In this example, SIESTA and PBE were used to calculate the density of states near the Fermi level and substitution energy for 15 point defects in crystals that contain niobium, and the results are collected in the table below.

| crystal | crystal structure | defect | DOS within 0.4 eV of the Fermi level (states/eV per atom) | substitution energy (eV) |
|---|---|---|---|---|
| ScNbB4 | Pmmm | C-doped, cell of 24 atoms | 0.169 | 1.5 |
| NbSiC2 | P3m1 | As-doped, cell of 32 atoms | 0.309 | 1.2 |
| Ba2TiNbO6 | P4/mmm | Cs-doped, cell of 30 atoms | 0.173 | 2.8 |
| TaNb2C3 | P-3m1 | Pb-doped, cell of 24 atoms | 0.347 | 8.0 |
| TaNbP2 | P-6m2 | Hf-doped, cell of 36 atoms | 0.304 | -0.2 |
| TaNbCN | Pmm2 | Pb-doped, cell of 32 atoms | 0.401 | 5.6 |
| ZrNbO4 | P-4m2 | F-doped, cell of 24 atoms | 0.470 | 0.8 |
| NbSi2 | P6_422 | V-doped, cell of 27 atoms | 0.343 | 0.4 |
| TaNb3Al12 | Pmmm | Zr-doped, cell of 32 atoms | 0.201 | -0.1 |
| Ta2NbC2 | R-3m | Hf-doped, cell of 35 atoms | 0.315 | -0.3 |
| TaNbW2S8 | – | I-doped, sheet, cell of 36 atoms | 0.373 | 0.6 |
| TaNbN2 | P-6m2 | W-doped, cell of 32 atoms | 0.085 | 1.6 |
| Ti3NbSi8 | Cm | Mo-doped, cell of 24 atoms | 0.404 | 1.4 |
| ZrNbC2 | P4/mmm | Pb-doped, cell of 32 atoms | 0.304 | 8.3 |
| Ti3NbSi2Ge2 | Pm | Ga-doped, cell of 32 atoms | 0.606 | 0.3 |

A first guess might be that density of states near the Fermi level and substitution energy go together, but in this table they show no clear relation.